Results for films with (010) faces: mean nearest-neighbour distance, ionisation energy, surface energy and electron affinity

The table lists mean nearest-neighbour distance, ionisation energy, surface energy and electron affinity for 10 films with (010) faces, all calculated with r2SCAN in the unnamed code.

| crystal | crystal structure | film | mean nearest-neighbour distance (Å) | ionisation energy (eV) | surface energy (J/m²) | electron affinity (eV) |
|---|---|---|---|---|---|---|
| Pb3Se2S(010) | Immm | 9.1 Å | 2.952 | 4.62 | 0.28 | 3.5 |
| Al2Ga2AsP3(010) | Cm | 7.9 Å | 2.343 | 5.72 | 0.91 | 4.1 |
| Mg2CdSe3(010) | Cc | 6.3 Å | 2.529 | 6.19 | 0.49 | 3.4 |
| HgP4(010) | P2_1/c | 13.0 Å | 2.258 | 5.07 | 0.73 | 4.4 |
| ZnCdTe2(010) | Cm | 11.1 Å | 2.666 | 5.47 | 0.28 | 3.5 |
| ZrO2(010) | Pca2_1 | 10.1 Å | 2.066 | 7.33 | 1.91 | 3.5 |
| ZrGeO4(010) | Cmmm | 6.7 Å | 1.899 | 7.80 | 1.01 | 5.4 |
| Al2Ga3InSb6(010) | Cm | 13.1 Å | 2.665 | 4.83 | 0.59 | 4.0 |
| CdPbAsP(010) | Cc | 12.9 Å | 2.593 | 5.11 | 0.53 | 4.7 |
| SrSO3(010) | P2_1/m | 15.7 Å | 1.738 | 5.99 | 0.65 | 1.5 |

Of the crystals listed, Pb3Se2S(010) had the largest mean nearest-neighbour distance, 2.952 Å, and SrSO3(010) the smallest mean nearest-neighbour distance, 1.738 Å. On the whole, a larger mean nearest-neighbour distance went with a lower surface energy in this table. Against this tendency, Al2Ga2AsP3(010) had a larger mean nearest-neighbour distance than SrSO3(010) (2.343 Å and 1.738 Å) but a higher surface energy (0.91 J/m² and 0.65 J/m²).